# Electron affinity and mean nearest-neighbour distance of films with (11-20) faces: calculated values

I calculated the electron affinity and mean nearest-neighbour distance of 17 films with (11-20) faces with PBE+D3(BJ), using SIESTA, and the values are collected below.

\begin{tabular}{lrrrr}
\hline
crystal & crystal structure & film & electron affinity (eV) & mean nearest-neighbour distance (Å) \\
\hline
KCaCO3F(11-20) & P-6m2 & 10.2 Å & 1.2 & 1.784 \\
ZnCdO2(11-20) & R3m & 5.0 Å & 4.3 & 1.978 \\
Al2PN(11-20) & P3m1 & 6.9 Å & 3.6 & 1.978 \\
MgSnN2(11-20) & R3m & 5.1 Å & 4.7 & 2.029 \\
LuCuIN(11-20) & P3m1 & 7.4 Å & 2.4 & 2.147 \\
CdZnS2(11-20) & R3m & 8.0 Å & 3.9 & 2.373 \\
Zn2Cd2TeS3(11-20) & – & 8 Å, Te at the surface & 3.4 & 2.409 \\
Li3As(11-20) & P6/mmm & 4.5 Å & 2.0 & 2.410 \\
AlGaSbAs(11-20) & P3m1 & 8.4 Å & 3.7 & 2.521 \\
Cd2SeS(11-20) & P3m1 & 6.4 Å & 3.9 & 2.551 \\
CdSe(11-20) & wurtzite & 4.3 Å & 3.7 & 2.621 \\
ZnCdTe2(11-20) & R3m & 6.8 Å & 3.4 & 2.691 \\
GaInSb2(11-20) & P3m1 & 8.9 Å & 3.6 & 2.722 \\
AlInBiSb(11-20) & R3m & 9.2 Å & 3.6 & 2.749 \\
Ag2BrCl(11-20) & R-3m & 5.9 Å & 4.5 & 2.769 \\
HgCdTe2(11-20) & R3m & 4.6 Å & 3.2 & 2.789 \\
RbLaCl4(11-20) & R-3m & 10.2 Å & 2.7 & 2.875 \\
\hline
\end{tabular}

There is no clear pattern connecting the electron affinity with the mean nearest-neighbour distance in these data. The mean nearest-neighbour distance ranges from 1.784 Å for KCaCO3F(11-20) to 2.875 Å for RbLaCl4(11-20).